## Table of band gap and mean nearest-neighbour distance for crystals of four elements

I calculated the band gap and mean nearest-neighbour distance of 9 crystals of four elements with r2SCAN, using VASP, and the values are collected in the table below. The mean atomic mass is not something I calculated. It follows directly from the formula.

| crystal | structure | band gap (eV) | mean nearest-neighbour distance (Å) | mean atomic mass (u) |
|---|---|---|---|---|
| Ba4Sn3PbS8 | P1 | 1.98 | 2.726 | 86 |
| Si5GeSn2C2 | Cm | 0.45 | 2.094 | 47 |
| HfTaNbC3 | Imm2 | 0.00 | 2.249 | 81 |
| NaSn2BiO6 | P4mm | 2.05 | 2.106 | 57 |
| Sc2AlIn3N6 | Fmmm | 1.31 | 2.191 | 45 |
| Zn2Cd2TeS3 | P3m1 | 0.80 | 2.427 | 72 |
| Sc3Ge2BiTe8 | Pm | 0.18 | 2.851 | 108 |
| Sr2CuWO6 | Fm-3m | 0.00 | 2.108 | 52 |
| Ni3PdRu4Si4 | Pm | 0.00 | 2.362 | 67 |

Among the 3 crystals that contain tin, the mean band gap is 1.49 eV, compared with 0.38 eV for the remaining ones. In this table, mean atomic mass does not follow band gap in any consistent direction.